**Computed density of states near the Fermi level, volume per atom and density across crystals of space group Amm2**

We ran PBE calculations in CP2K 2026.2 for 14 crystals of space group Amm2, and the table shows the resulting density of states near the Fermi level, volume per atom and density. Keep in mind that the mean atomic mass comes from the chemical formula, not from the calculations.

```
crystal       DOS within 0.2 eV of the Fermi level (states/eV per atom)  mean atomic mass (u)  volume per atom (Å³)  density (g/cm³)
TaMnH                                                              0.45                 78.97                 10.64             12.3
TiTaSi4                                                            0.45                 56.86                 14.73              6.4
LiPb2C4                                                            0.33                 67.05                 21.60              5.2
Zr2In3Au3                                                          0.55                139.73                 20.71             11.2
W3MoC4                                                             0.17                 86.94                 10.42             13.9
YScSb4                                                             0.54                103.48                 26.47              6.5
RuMoSi2Ge2                                                         0.56                 66.41                 14.48              7.6
TaMoSi2Ge2                                                         0.29                 79.72                 15.09              8.8
Hf3TiN2                                                            0.45                101.89                 14.72             11.5
SrSnS3                                                             0.28                 60.50                 26.15              3.8
Si2Ge3C3                                                           0.27                 38.76                 14.81              4.3
HfTaSi4                                                            0.45                 78.63                 15.71              8.3
Pd3PtRu2Si3                                                        0.57                 88.97                 14.49             10.2
Sr2Zr2Bi3Cl3                                                       0.29                109.10                 33.46              5.4
```

Of all entries, W3MoC4 has the smallest volume per atom and Sr2Zr2Bi3Cl3 the largest, at 10.42 Å³ and 33.46 Å³ respectively. On the whole, density and volume per atom move in opposite directions here: a higher density usually comes with a smaller volume per atom. An example that goes the other way: the density of Zr2In3Au3 (11.2 g/cm³) is higher than that of TiTaSi4 (6.4 g/cm³), and still Zr2In3Au3 has a larger volume per atom, 20.71 Å³ compared with 14.73 Å³. The atoms in Zr2In3Au3 weigh 139.73 u on average and those in TiTaSi4 weigh 56.86 u. That difference is what makes Zr2In3Au3 denser, even with its larger volume per atom. Similar density does not guarantee similar volume per atom: TiTaSi4 has 6.4 g/cm³ and 14.73 Å³, while YScSb4 has 6.5 g/cm³ and 26.47 Å³.